# Computed volume per atom and density for crystals of space group P2/m

This table gives calculated volume per atom and density for 7 crystals of space group P2/m. The calculations used r2SCAN and were run in GPAW 26.7.0. As a quantity determined by the formula, the mean atomic mass is not among the calculated results.

| crystal | volume per atom (Å³) | density (g/cm³) | mean atomic mass (u) |
|---|---|---|---|
| InAu2PdSn4 | 23.7 | 9.6 | 136.3 |
| TiRe7 | 14.8 | 18.9 | 168.9 |
| VW3Si8 | 13.3 | 8.6 | 68.9 |
| CaY2Se4 | 28.4 | 4.5 | 76.3 |
| TaW3Si8 | 13.7 | 9.6 | 79.8 |
| InCu7O4 | 14.2 | 6.1 | 52.0 |
| NbW3Si8 | 13.7 | 8.8 | 72.4 |

The highest density belongs to TiRe7 (18.9 g/cm³), the lowest to CaY2Se4 (4.5 g/cm³). Across the table, the density is usually higher where the mean atomic mass is higher.

Against this tendency, the density of CaY2Se4 is lower than that of VW3Si8, 4.5 g/cm³ as opposed to 8.6 g/cm³, even though CaY2Se4 has the higher mean atomic mass of the two (76.3 u as opposed to 68.9 u). Volume per atom explains why CaY2Se4 is less dense than VW3Si8 even with heavier atoms. The values are 28.4 Å³ for CaY2Se4 and 13.3 Å³ for VW3Si8.